This table holds band gaps for 15 crystals that contain indium. The values come from PBE0@PBE calculations in GPAW. All calculations use structures relaxed earlier with r2SCAN. No calculation enters the mean atomic mass, which follows from the formula.

```
crystal             band gap (eV)  mean atomic mass (u)
InHO2 (Pmn2_1)              4.210                  37.0
AlInO3 (C2/m)               5.007                  38.0
In2SiF6 (Fm-3m)             5.401                  41.3
InAlN2 (Pna2_1)             3.376                  42.5
GaInO3 (R32)                3.925                  46.5
AlGaIn2S6 (P1)              3.266                  51.9
AlIn3N4 (Pm)                1.976                  53.4
In2O3 (P3_121)              2.104                  55.5
GaIn3AsP3 (Cm)              1.825                  72.8
InP (zinc blende)           1.899                  72.9
AlIn3As2P2 (Fmm2)           2.000                  72.9
In2AsP (Pmc2_1)             1.392                  83.9
Al2InSb3 (Imm2)             2.008                  89.0
Ba2YInSe5 (Cmc2_1)          2.699                  97.0
Cs2KInI6 (Fm-3m)            2.909                 118.1
```

The band gap is largest for In2SiF6 (5.401 eV) and smallest for In2AsP (1.392 eV). As a rule, a larger band gap goes with a lower mean atomic mass in this table. Compare Cs2KInI6 and GaIn3AsP3: the band gap is 2.909 eV against 1.825 eV, the mean atomic mass 118.1 u against 72.8 u, so Cs2KInI6 combines a larger band gap with a mean atomic mass that is higher. AlIn3N4 and Al2InSb3 have nearly the same band gap (1.976 eV and 2.008 eV) but clearly different mean atomic mass: 53.4 u against 89.0 u. Averaged over the 4 crystals that contain phosphorus, the band gap is 1.779 eV. The remaining crystals average 3.353 eV.